**Crystals with the zinc-blende structure: maximum zone-centre phonon frequency without LO shift, band gap, Fermi velocity and volume per atom from calculations**

What you see in the table are the maximum zone-centre phonon frequency without LO shift, band gap, Fermi velocity and volume per atom of 6 crystals with the zinc-blende structure, calculated with LDA using GPAW.

| crystal | max. phonon at Γ, no LO shift (cm⁻¹) | band gap (eV) | mean Fermi velocity (×10⁵ m/s) | volume per atom (Å³) |
|---|---|---|---|---|
| GePb | 186.4 | 0.0 | 8.43 | 30.362 |
| TaC | 659.7 | 0.0 | 6.88 | 13.436 |
| ZrN | 497.2 | 0.0 | 6.69 | 14.482 |
| CoN | 668.6 | 0.0 | 5.13 | 9.083 |
| ZnN | 443.9 | 0.0 | 4.83 | 10.973 |
| VN | 558.3 | 0.0 | 2.50 | 10.260 |

As a rough pattern, crystals with a higher Fermi velocity also tend to have a larger volume per atom, though not every pair follows it. One pair that breaks the pattern is TaC and ZrN. The Fermi velocity of TaC is 6.88 ×10⁵ m/s and that of ZrN is 6.69 ×10⁵ m/s, yet the volume per atom of TaC, 13.436 Å³, is smaller than the 14.482 Å³ of ZrN. The volume per atom is largest for GePb (30.362 Å³) and smallest for CoN (9.083 Å³). With LDA, calculated band gaps usually come out smaller than the measured values.